Calculated density and mean nearest-neighbour distance for crystals that contain iridium

For this table we calculated the density and mean nearest-neighbour distance of 8 crystals that contain iridium, using PW91 as implemented in VASP. The mean atomic mass column needs no calculation of its own, since the formula fixes it. With PW91, calculated volumes are usually a bit larger than measured ones, and densities a bit smaller as a result.

```
crystal            density (g/cm³)  mean nearest-neighbour distance (Å)  mean atomic mass (u)
PtIr (P4/mmm)               21.157                               2.7757                193.65
IrMo (WC type)              15.847                               2.7628                144.09
IrMo (R-3m)                 15.774                               2.7669                144.09
IrSn2 (fluorite)            10.660                               2.7907                143.21
PdIrGe (P6_3/mmc)           13.686                               2.5932                123.76
IrRuGe (P6_3/mmc)           13.920                               2.5638                121.97
Co2Ir (I4/mmm)              14.044                               2.5229                103.36
LiGa2Ir (Heusler)            9.882                               2.6437                 84.65
```

- If you sort by density, PtIr comes out on top with 21.157 g/cm³, while LiGa2Ir sits at the bottom with 9.882 g/cm³.
- On the whole, density and mean atomic mass rise together here: a higher density usually comes with a higher mean atomic mass.
- The trend does not hold for Co2Ir and IrSn2. Co2Ir has a higher density than IrSn2 (14.044 g/cm³ and 10.660 g/cm³). Its mean atomic mass of 103.36 u is still lower than the 143.21 u of IrSn2.
- Why is IrSn2 less dense than Co2Ir despite its heavier atoms? Each atom occupies more space (22.308 Å³ against 12.222 Å³), and that outweighs the extra mass.